Calculations with r2SCAN in VASP gave the effective electron mass, formation energy and effective hole mass shown here. The table contains 8 crystals of space group Imm2.

| crystal | electron mass (mₑ) | formation energy (eV/atom) | hole mass (mₑ) |
|---|---|---|---|
| AlGa6Sb7 | 0.033 | −0.2332 | 0.078 |
| AlIn2As2P | 0.080 | −0.4685 | 0.176 |
| Mn2CdSe2S | 0.110 | −0.8902 | 0.304 |
| Mg3Te2Se | 0.206 | −1.1829 | 0.769 |
| Ti2SiGeO8 | 1.399 | −2.8085 | 1.591 |
| Hf2SiGeO8 | 0.452 | −3.0059 | 1.702 |
| Zr2SiGeO8 | 0.547 | −2.9249 | 1.750 |
| Si3Sn2O10 | 0.836 | −2.3525 | 3.046 |

A larger effective hole mass tends to go with a larger effective electron mass. The rule does not hold for every pair. Zr2SiGeO8 and Ti2SiGeO8 form an exception. The effective hole mass of Zr2SiGeO8 is 1.750 mₑ, against 1.591 mₑ for Ti2SiGeO8. The effective electron mass of Zr2SiGeO8 is 0.547 mₑ, which is smaller than the 1.399 mₑ of Ti2SiGeO8. The largest value of the effective electron mass is 1.399 mₑ, for Ti2SiGeO8. The smallest is 0.033 mₑ, for AlGa6Sb7.